Below are 10 point defects in crystals that contain oxygen with their density of states near the Fermi level, change in volume per atom and distance to the site's neighbours. All values are calculated, with LAK in VASP.

| crystal | crystal structure | defect | DOS within 0.4 eV of the Fermi level (states/eV per atom) | change in volume (%) | mean distance to neighbours (Å) |
|---|---|---|---|---|---|
| IrRuO4 | Cmmm | N-doped, −1.5% biaxial strain in the (100) plane, cell of 24 atoms | 0.4 | -0.01 | 1.921 |
| IrO2 | rutile | 12.5% C | 0.4 | 1.78 | 1.941 |
| IrRu3O8 | Pmmm | Sb-doped, cell of 24 atoms | 0.5 | 1.57 | 1.993 |
| Ba2HfRuO6 | Fm-3m | 16.7% N | 0.1 | 2.12 | 2.093 |
| Ba2LaTaCu2O8 | P4/mmm | In-doped, cell of 28 atoms | 0.1 | 3.07 | 2.102 |
| Ti2O | CdI2 type | 25% V | 0.6 | -3.38 | 2.122 |
| TiNbPb2O6 | Pmm2 | 8.33% N | 0.1 | 6.07 | 2.134 |
| Ir3WO8 | Immm | Bi-doped, cell of 24 atoms | 0.4 | 4.44 | 2.246 |
| CdO | rock salt | 25% In | 0.1 | 2.19 | 2.412 |
| NbO | Pm-3m | 16.7% Sb | 0.3 | 9.52 | 2.627 |

In this table the largest change in volume per atom belongs to NbO with 16.7% Sb, with 9.52 %, and the smallest change in volume per atom to Ti2O with 25% V, with -3.38 %. The change in volume per atom tends to grow with the distance to the site's neighbours, with some exceptions. The tendency does not hold for Ti2O with 25% V and IrO2 with 12.5% C. The distance to the site's neighbours of Ti2O with 25% V is larger (2.122 Å against 1.941 Å), but its change in volume per atom (-3.38 %) is smaller than that of IrO2 with 12.5% C (1.78 %). With a distance to the site's neighbours of 2.102 Å for In-doped Ba2LaTaCu2O8 and 2.122 Å for Ti2O with 25% V, the two are close in distance to the site's neighbours. Their change in volume per atom, however, is 3.07 % and -3.38 %.